## Calculated minimum direct gap, density and volume per atom of crystals of space group P-43m

We start with a table of 11 crystals of space group P-43m. Its columns show the minimum direct gap, density and volume per atom, each calculated with VASP 6.6.1 at the r2SCAN level.

| crystal | minimum direct gap (eV) | density (g/cm³) | volume per atom (Å³) |
|---|---|---|---|
| Hf3TiO8 | 3.90 | 9.3 | 10.60 |
| Al4As3N | 0.34 | 3.8 | 18.90 |
| Lu3YNi4Sb4 | 0.31 | 9.0 | 20.44 |
| Zn4Te3Se | 1.57 | 5.5 | 27.06 |
| Na3YZnSe4 | 2.27 | 3.6 | 27.65 |
| Cu3AgI4 | 1.56 | 5.7 | 29.14 |
| Li3GaPbTe4 | 0.88 | 4.8 | 31.06 |
| SrLi3GaTe4 | 1.19 | 4.0 | 31.51 |
| Mg3ZnTe4 | 2.41 | 4.2 | 32.41 |
| Zn3PbTe4 | 1.42 | 5.7 | 33.02 |
| BaLi3GaTe4 | 1.61 | 4.1 | 33.54 |

The volume per atom ranges from 10.60 Å³ for Hf3TiO8 up to 33.54 Å³ for BaLi3GaTe4. In this table, the density and the volume per atom show no clear relation to each other. The density of a crystal is its mean atomic mass divided by its volume per atom. With the mass in u and the volume in Å³, multiplying by 1.6605 gives the density in g/cm³.